Below are the formation energy and maximum atomic spin moment of 10 crystals of space group Ibam. All values come from calculations with PBE in VASP 6.6.1.

| crystal | formation energy (eV/atom) | max. spin moment of an atom (μB) |
|---|---|---|
| Cs2MnS2 | −0.977 | 4.21 |
| Ca5Cr2Hg | 0.139 | 3.54 |
| La2CrGa5Co2 | −0.397 | 3.10 |
| La2Mn3Ge5 | −0.437 | 2.92 |
| Nb4Cr2Ge5 | −0.287 | 1.46 |
| Nb4V2Ge5 | −0.426 | 0.00 |
| Ti3Ni2Pt3 | −0.764 | 0.00 |
| V2Cr3Si3 | −0.427 | 0.00 |
| Lu2NiRh2Ge5 | −0.662 | 0.00 |
| Nb4Cr2Ga5 | −0.204 | 0.00 |

Among these crystals, Ca5Cr2Hg has the highest formation energy, at 0.139 eV/atom, while Cs2MnS2 has the lowest, at −0.977 eV/atom. Between the formation energy and the maximum atomic spin moment, no clear relation can be seen in these results. The 5 crystals that contain chromium have a mean formation energy of −0.235 eV/atom, the others one of −0.653 eV/atom.